Crystals that contain iron: calculated maximum atomic spin moment, density of states near the Fermi level and degree of spin polarisation near the Fermi level

The table below lists the maximum atomic spin moment, density of states near the Fermi level and degree of spin polarisation near the Fermi level of 7 crystals that contain iron, calculated with rVV10 in VASP. Prior to the calculations, each structure was relaxed with PBE.

```
crystal   structure  max. spin moment of an atom (μB)  DOS within 0.2 eV of the Fermi level (states/eV per atom)  degree of spin polarisation (%)
FeCoNiPt       Pmmm                              2.86                                                        0.7                               46
Sr2Fe2O5     P4/mmm                              3.22                                                        0.3                               74
Mn2FeGe        Ama2                              1.65                                                        0.8                               10
Fe4Co3Ni     I4/mmm                              2.71                                                        1.1                               73
Zn2FePd      P4/mmm                              2.31                                                        0.5                               49
GaInFeO4        R3m                              3.64                                                        0.4                               93
FeNi         P4/mmm                              2.59                                                        0.7                               37
```

As a general tendency, a larger maximum atomic spin moment goes with a higher degree of spin polarisation near the Fermi level in this table. One exception: FeCoNiPt has the larger maximum atomic spin moment (2.86 μB against 2.71 μB for Fe4Co3Ni), yet its degree of spin polarisation near the Fermi level (46 %) is lower than that of Fe4Co3Ni (73 %).